# Band gaps across crystals that contain oxygen

The table below lists the band gaps of 7 crystals that contain oxygen, calculated with PBEsol+D3(BJ) in GPAW 26.7.0. Before these calculations, all structures were relaxed with a different method, HSE06. Keep in mind that the mean atomic mass is taken from the formula and is not an output of the calculations.

| crystal | mean atomic mass (u) | band gap (eV) |
|---|---|---|
| Si2N2O (Cmc2_1) | 20.04 | 5.03 |
| SrPb3O4 (I4mm) | 96.65 | 1.90 |
| SrCu2O2 (I4_1/amd) | 49.34 | 1.79 |
| SnPb3O4 (I4mm) | 100.54 | 1.24 |
| SnO2 (rutile) | 50.24 | 0.85 |
| Ca3SnO (Pm-3m) | 50.99 | 0.00 |
| Ca6SiSnO2 (Fm-3m) | 41.93 | 0.00 |

The 4 crystals that contain tin have a mean band gap of 0.52 eV, compared with 2.91 eV for the rest. The mean atomic mass and the band gap appear to vary independently here.